### Table of volume per atom and bulk modulus for crystals that contain tellurium

Each row gives the calculated volume per atom and bulk modulus for one of 10 crystals that contain tellurium. The calculations used PET-OMat-S, run in UPET. Calculations of this kind do not show whether all of these crystals can be made. Some exist only on paper.

```
crystal	volume per atom (Å³)	bulk modulus (GPa)
InAuTe2 (R3m)	34.9	29.49
Sr3Te2Se (P-6m2)	36.0	33.86
Cd3HgTe3S (P3m1)	33.8	36.91
Mn3CdTe4 (P-43m)	33.2	36.98
Mg4Cd4Te5Se3 (Pm)	32.6	37.64
MgCd5Te3Se3 (P3m1)	32.6	38.73
Mg4CdTeS4 (R3m)	25.5	47.70
ZnTe (rock salt)	24.2	56.34
PdTe2 (Pa-3)	24.9	65.37
Hf5TiTe6 (P-62m)	23.3	102.07
```

A larger volume per atom generally goes with a lower bulk modulus. Sr3Te2Se and InAuTe2 depart from this. Sr3Te2Se has the larger volume per atom (36.0 Å³ against 34.9 Å³), yet its bulk modulus is higher (33.86 GPa against 29.49 GPa). Of all entries, Hf5TiTe6 has the highest bulk modulus, at 102.07 GPa. InAuTe2 has the lowest, at 29.49 GPa.